# Band gaps: calculated values for crystals that contain zinc

This table gives calculated values of the band gaps for 13 crystals that contain zinc, obtained with r2SCAN+rVV10 in the unnamed plane-wave code. Before these calculations, the structures had been relaxed with a different method, PBE. The mean atomic mass is not a calculated result. It follows directly from the chemical formula.

| crystal | structure | band gap (eV) | mean atomic mass (u) |
|---|---|---|---|
| MgZn2O3 | P2_1/m | 2.32 | 33.84 |
| Zn2CrAl3S8 | R-3m | 1.80 | 37.16 |
| MgZnO2 | P3m1 | 2.16 | 30.42 |
| HgZnTe2 | R3m | 0.23 | 130.29 |
| Zn2CdHgSe4 | Pm | 0.54 | 94.96 |
| Zn2Cr3AlS8 | R-3m | 1.23 | 40.73 |
| Zn4Cd3HgSe8 | R3m | 0.79 | 89.44 |
| NbVZnCdO7 | P1 | 3.22 | 39.42 |
| Mn3Zn2Cr3C2 | P-4m2 | 0.00 | 47.56 |
| MgZn2O3 | P2/m | 1.89 | 33.84 |
| Li2Zn2GaSb | Pm | 0.00 | 56.02 |
| ZrHfZn2O6 | P4/mmm | 0.00 | 49.65 |
| ZnPtF6 | R-3 | 2.48 | 46.81 |

Sorted by mean atomic mass, the crystals fall roughly into the reverse order by band gap. A higher mean atomic mass usually comes with a smaller band gap. The tendency does not hold for Zn2CdHgSe4 and Mn3Zn2Cr3C2. The mean atomic mass of Zn2CdHgSe4, 94.96 u, is higher than that of Mn3Zn2Cr3C2, 47.56 u, but its band gap, 0.54 eV, is larger than the 0.00 eV of Mn3Zn2Cr3C2.